# Summary of distance to the site's neighbours and change in volume per atom for point defects in crystals that contain arsenic

The following table gives distance to the site's neighbours and change in volume per atom for 9 point defects in crystals that contain arsenic. These are calculated values, obtained with VASP at the r2SCAN level.

```
crystal,crystal structure,defect,mean distance to neighbours (Å),change in volume (%)
Ga2InAs3,Pmm2,16.7% C,2.09,-9.450
BeSiAs2,I-42d,"S-doped, cell of 32 atoms",2.28,-0.963
SrCu2As2,P-3m1,8.33% S,2.46,-0.637
In2SbAs,P-4m2,25% Zn,2.55,-6.333
Al3BAs2P2,P3m1,"Pb-doped, cell of 32 atoms",2.59,5.229
TaNbAs2,Imm2,"20% Ti, +0.5% biaxial strain in the (001) plane",2.60,-0.238
AlInSbAs,P3m1,16.7% Sn,2.70,2.052
Ga6Sb5As,Cm,"Sn-doped, cell of 36 atoms",2.83,2.023
GaMoAs,I4mm,20% Pb,3.14,10.568
```

A larger distance to the site's neighbours tends to go with a larger change in volume per atom, although not in every case. Sn-doped Ga6Sb5As and Pb-doped Al3BAs2P2 are an exception: the distance to the site's neighbours of Sn-doped Ga6Sb5As is larger (2.83 Å against 2.59 Å), but its change in volume per atom of 2.023 % is smaller than that of Pb-doped Al3BAs2P2 (5.229 %). For the 3 entries that contain indium, the mean change in volume per atom is -4.577 %. The remaining entries have a mean of 2.664 %.